Table of in-plane Young's modulus and mean nearest-neighbour distance for sheets that contain sulfur

None of the numbers below were measured. The in-plane Young's modulus and mean nearest-neighbour distance of these 13 sheets that contain sulfur were calculated with PET-MAD-S 1.6 in UPET.

```json
[
  {"crystal": "NbSnS4", "in-plane Young's modulus (N/m)": 61, "mean nearest-neighbour distance (Å)": 2.497},
  {"crystal": "AlGa2In3Se3S3", "in-plane Young's modulus (N/m)": 64, "mean nearest-neighbour distance (Å)": 2.487},
  {"crystal": "MgSnS2", "in-plane Young's modulus (N/m)": 36, "mean nearest-neighbour distance (Å)": 2.482},
  {"crystal": "PtS2", "in-plane Young's modulus (N/m)": 72, "mean nearest-neighbour distance (Å)": 2.395},
  {"crystal": "Nb3SnS8", "in-plane Young's modulus (N/m)": 65, "mean nearest-neighbour distance (Å)": 2.494},
  {"crystal": "PtSeS", "in-plane Young's modulus (N/m)": 65, "mean nearest-neighbour distance (Å)": 2.434},
  {"crystal": "TiSeS", "in-plane Young's modulus (N/m)": 64, "mean nearest-neighbour distance (Å)": 2.462},
  {"crystal": "AlInSeS", "in-plane Young's modulus (N/m)": 66, "mean nearest-neighbour distance (Å)": 2.489},
  {"crystal": "NaGaSeS", "in-plane Young's modulus (N/m)": 19, "mean nearest-neighbour distance (Å)": 2.611},
  {"crystal": "Ga6TeSe3S2", "in-plane Young's modulus (N/m)": 73, "mean nearest-neighbour distance (Å)": 2.429},
  {"crystal": "W2SeS3", "in-plane Young's modulus (N/m)": 133, "mean nearest-neighbour distance (Å)": 2.428},
  {"crystal": "ZrS3", "in-plane Young's modulus (N/m)": 88, "mean nearest-neighbour distance (Å)": 2.336},
  {"crystal": "Zr2SeS3", "in-plane Young's modulus (N/m)": 65, "mean nearest-neighbour distance (Å)": 2.590}
]
```

Crystals with a higher in-plane Young's modulus tend to have a smaller mean nearest-neighbour distance, though not in every case. Not every crystal fits. Zr2SeS3 has an in-plane Young's modulus of 65 N/m and MgSnS2 one of 36 N/m, so the in-plane Young's modulus of Zr2SeS3 is higher. Yet the mean nearest-neighbour distance of Zr2SeS3 is larger: 2.590 Å against 2.482 Å. The comparison of AlInSeS with TiSeS also goes against the trend. The in-plane Young's modulus of AlInSeS is higher (66 N/m versus 64 N/m), while its mean nearest-neighbour distance (2.489 Å) is larger than that of TiSeS (2.462 Å). No crystal in the table exceeds the in-plane Young's modulus of W2SeS3, at 133 N/m, and none falls below that of NaGaSeS, at 19 N/m.